The table below lists the Young's modulus and formation energy of 10 crystals that contain rubidium, all of which were calculated with PBE in GPAW 26.7.0.

| crystal | Young's modulus (GPa) | formation energy (eV/atom) |
|---|---|---|
| CsRbI2 (R-3m) | 11.3 | -1.6563 |
| Rb2SeBr6 (Fm-3m) | 12.8 | -1.0330 |
| Cs5RbI6 (P2/m) | 13.9 | -1.6398 |
| Cs2Rb2Se3S3 (Cm) | 14.6 | -0.8240 |
| CsRbGeF6 (F-43m) | 19.1 | -2.7569 |
| Rb2SnF6 (P-3m1) | 23.6 | -2.7475 |
| CsRbF2 (R-3m) | 28.6 | -2.6328 |
| Rb2PtC2 (P-3m1) | 43.2 | -0.1198 |
| RbKMn2F6 (Fm-3m) | 67.1 | -2.5172 |
| RbNiF3 (cubic perovskite) | 100.8 | -2.1534 |

No evident connection between the Young's modulus and the formation energy can be read from the table. The calculated Young's modulus reaches its largest value for RbNiF3, namely 100.8 GPa, and its smallest for CsRbI2, namely 11.3 GPa. Averaged over the 5 crystals that contain caesium, the Young's modulus comes to 17.5 GPa, compared with 49.5 GPa for the others.